Below are formation energy and net spin moment per atom of 6 crystals of space group I4mm that contain oxygen. None of the values is measured. They were computed in Quantum ESPRESSO with PBEsol. Mean atomic mass comes from the chemical formula, not from the calculations.

| crystal | formation energy (eV/atom) | mean atomic mass (u) | net moment per atom (μB) |
|---|---|---|---|
| SrMnOsO4 | -1.4388 | 56.68 | 0.7 |
| BaHfCoO4 | -2.4191 | 62.68 | 0.2 |
| BaSrRuO4 | -2.1620 | 55.72 | 0.1 |
| Sr3ZrOsO7 | -2.6195 | 54.69 | 0.0 |
| Ca3ZrOsO7 | -2.5450 | 42.81 | 0.0 |
| Ba3ZrOsO7 | -2.6089 | 67.12 | 0.0 |

Sorting by net spin moment per atom roughly sorts by formation energy too. The crystals with a larger net spin moment per atom mostly show a higher formation energy. BaHfCoO4 goes against this trend. Its net spin moment per atom is larger than that of BaSrRuO4, 0.2 μB against 0.1 μB. Yet its formation energy is lower, -2.4191 eV/atom against -2.1620 eV/atom. A mean net spin moment per atom of 0.0 μB holds for the 3 crystals that contain zirconium. The remaining ones average 0.3 μB.